Surface energy and mean nearest-neighbour distance, films that contain phosphorus

Listed below are 9 films that contain phosphorus. Their surface energy and mean nearest-neighbour distance were calculated in UPET 0.3.1 with PET-OMAD-S+D3(BJ).

```
crystal,crystal structure,film,surface energy (J/m²),mean nearest-neighbour distance (Å)
Al4SbAsP2(010),Cm,4.1 Å,0.9,2.36
In2AsP(11-20),R3m,8.5 Å,0.8,2.55
Al2GaP3(11-20),P3m1,5.8 Å,1.3,2.32
Ga2InAs2P(11-20),P3m1,4.0 Å,0.8,2.39
Al3As2P(11-20),P3m1,9.9 Å,1.1,2.38
InP(11-20),wurtzite,10.4 Å,0.9,2.51
AlP(10-10),wurtzite,13.3 Å,1.2,2.32
AlGa2As2P(11-20),P3m1,5.9 Å,1.1,2.38
Al2InP3(11-20),P3m1,4.0 Å,1.0,2.33
```

Where mean nearest-neighbour distance is larger, surface energy is mostly lower. Against the trend, Al3As2P(11-20) has a larger mean nearest-neighbour distance than Al4SbAsP2(010), 2.38 Å against 2.36 Å, while its surface energy of 1.1 J/m² is higher than the 0.9 J/m² of Al4SbAsP2(010).